Computed band gap, mean nearest-neighbour distance and density of crystals that contain germanium

All values in this table were calculated with PBE+D3, using SIESTA. It covers the band gap, mean nearest-neighbour distance and density of 8 crystals that contain germanium.

\begin{tabular}{lrrr}
\hline
crystal & band gap (eV) & mean nearest-neighbour distance (Å) & density (g/cm³) \\
\hline
Na4SiGeO6 (Cm) & 3.28 & 1.89 & 3.0 \\
Si3GeAs4O2 (P1) & 0.69 & 1.99 & 4.0 \\
BeGeAsP (I2\_12\_12\_1) & 0.75 & 2.24 & 4.1 \\
ZnGeAsP (I2\_12\_12\_1) & 0.63 & 2.40 & 4.6 \\
SiGe5Sn2 (Fmm2) & 0.00 & 2.53 & 4.9 \\
Si2GeSnO8 (Cmmm) & 1.81 & 1.84 & 5.4 \\
ZnCu2GeSe4 (I-42m) & 0.00 & 2.41 & 5.4 \\
GeSnO4 (P-42\_1m) & 0.17 & 1.96 & 6.2 \\
\hline
\end{tabular}

The mean nearest-neighbour distance ranged from 1.84 Å for Si2GeSnO8 to 2.53 Å for SiGe5Sn2. As a rule, where the band gap was larger, the mean nearest-neighbour distance was smaller. BeGeAsP and GeSnO4 went against this trend. BeGeAsP had the larger band gap of the two (0.75 eV against 0.17 eV), yet its mean nearest-neighbour distance was larger: 2.24 Å against 1.96 Å.